Computed density of states near the Fermi level and maximum atomic spin moment, point defects in crystals that contain vanadium

Here we list 12 point defects in crystals that contain vanadium together with their density of states near the Fermi level and maximum atomic spin moment. The values are results of r2SCAN calculations that we run in VASP. All structures come from a prior relaxation with PBE.

```
crystal   crystal structure                                     defect  DOS within 0.4 eV of the Fermi level (states/eV per atom)  max. spin moment of an atom (μB)
VSi3C4                 P3m1  C vacancy (site 2 of 4), cell of 31 atoms                                                        0.2                               1.6
TaNbVN3                P3m1                                    16.7% O                                                        0.2                               0.7
HfVH4                  R-3m         Hf-on-V antisite, cell of 24 atoms                                                        0.3                               1.7
HfV2MoO8               Cmmm                 Ti-doped, cell of 24 atoms                                                        0.3                               1.5
Ti2VCN2               P-3m1                 Bi-doped, cell of 24 atoms                                                        0.4                               1.7
Ti4VCN4                 R3m                                      25% O                                                        0.4                               2.0
Zr2VN3                P-3m1                                     25% Ti                                                        0.5                               1.5
VWC2                   Pmm2                                      25% B                                                        0.6                               0.6
VCo2Sn              Heusler                 Pb-doped, cell of 32 atoms                                                        0.6                               1.2
VNiSi                 P-62m                                   16.7% Sb                                                        0.6                               1.4
ScV2BrN2              P-6m2                  P-doped, cell of 24 atoms                                                        0.7                               1.3
VPt3             Cu3Au type           H interstitial, cell of 33 atoms                                                        0.8                               1.8
```

Of all crystals in the table, Ti4VCN4 with 25% O has the largest maximum atomic spin moment (2.0 μB) and VWC2 with 25% B the smallest (0.6 μB). We find no clear link between density of states near the Fermi level and maximum atomic spin moment in these data.